Calculations with PBEsol in FLEUR MaX-R8.1 were carried out for 10 crystals of space group P4/mmm, and the resulting maximum atomic spin moments are tabulated below. The mean atomic mass is not a calculated result but follows from the formula.

| crystal | max. spin moment of an atom (μB) | mean atomic mass (u) |
|---|---|---|
| CoNi | 1.72 | 58.81 |
| Mn3Al6CoCu2 | 2.10 | 42.73 |
| TiCrN2 | 2.17 | 31.97 |
| CsVO2 | 2.46 | 53.96 |
| HfCrN2 | 2.49 | 64.62 |
| Fe3Co | 2.55 | 56.62 |
| ZrCrN2 | 2.56 | 42.81 |
| FeNi2Pt | 2.99 | 92.08 |
| Mn3Zn4W | 3.06 | 76.27 |
| FePd6Pt | 3.27 | 111.18 |

A tendency is seen for the mean atomic mass to be higher in crystals whose maximum atomic spin moment is larger. ZrCrN2 does not follow this tendency. Compared with CoNi, it has the larger maximum atomic spin moment (2.56 μB against 1.72 μB), but the lower mean atomic mass (42.81 u against 58.81 u).